## Crystals of space group I4/mcm that contain tellurium and their calculated mean nearest-neighbour distance, density and lattice parameter c

Calculated values of mean nearest-neighbour distance, density and lattice parameter c are given below for 6 crystals of space group I4/mcm that contain tellurium. All were obtained with LDA using CP2K.

| crystal | mean nearest-neighbour distance (Å) | density (g/cm³) | c (Å) |
|---|---|---|---|
| NaAlTe2 | 2.81 | 4.61 | 6.7365 |
| InTe | 2.98 | 6.67 | 7.0191 |
| CdGeTe2 | 2.86 | 6.88 | 6.8182 |
| NaInTe2 | 2.97 | 5.53 | 7.0844 |
| GaInTe2 | 2.81 | 6.49 | 6.6490 |
| NaGaTe2 | 2.82 | 5.32 | 6.7178 |

The mean nearest-neighbour distance is mostly larger where the lattice parameter c is larger. Against this trend, the mean nearest-neighbour distance of NaAlTe2 (2.81 Å) is smaller than that of NaGaTe2 (2.82 Å), even though the lattice parameter c of NaAlTe2 (6.7365 Å) is larger than that of NaGaTe2 (6.7178 Å). The lattice parameter c ranges from 6.6490 Å for GaInTe2 to 7.0844 Å for NaInTe2.